Table of calculated effective hole mass and mean nearest-neighbour distance for crystals that contain silicon

Calculations with PBEsol, carried out in SIESTA 5.4.2, provided the effective hole mass and mean nearest-neighbour distance of the 11 crystals that contain silicon given in the table. The column for the mean atomic mass contains no calculated results, since this quantity is determined by the formula.

| crystal | structure | mean atomic mass (u) | hole mass (mₑ) | mean nearest-neighbour distance (Å) |
|---|---|---|---|---|
| Mg2SiGeO6 | Cm | 24.5 | 2.8 | 1.765 |
| Hf2SiSnO8 | P-1 | 52.6 | 2.0 | 1.914 |
| HfSi2SnO8 | P-1 | 40.1 | 1.7 | 1.828 |
| ZrHf2Si3N8 | P1 | 46.0 | 1.5 | 1.812 |
| HfSi2GeO8 | P2/m | 36.3 | 1.5 | 1.834 |
| Ge2SiN4 | P2_1/m | 32.8 | 1.4 | 1.786 |
| Mg3ZnSi2O8 | R-3m | 23.0 | 1.4 | 1.791 |
| SiS2 | P6_222 | 30.7 | 0.9 | 2.158 |
| TiSi2C3 | I-4m2 | 23.3 | 0.7 | 1.925 |
| ZrSiC2 | P6_3mc | 35.8 | 0.2 | 1.982 |
| Si5Sn3 | P-43m | 62.1 | 0.1 | 2.480 |

In general, a larger mean nearest-neighbour distance is accompanied by a smaller effective hole mass. This trend is not followed by Hf2SiSnO8 and Ge2SiN4. For Hf2SiSnO8, the mean nearest-neighbour distance is 1.914 Å and the effective hole mass is 2.0 mₑ, while for Ge2SiN4 they are 1.786 Å and 1.4 mₑ. Thus the mean nearest-neighbour distance of Hf2SiSnO8 is larger, but its effective hole mass is larger.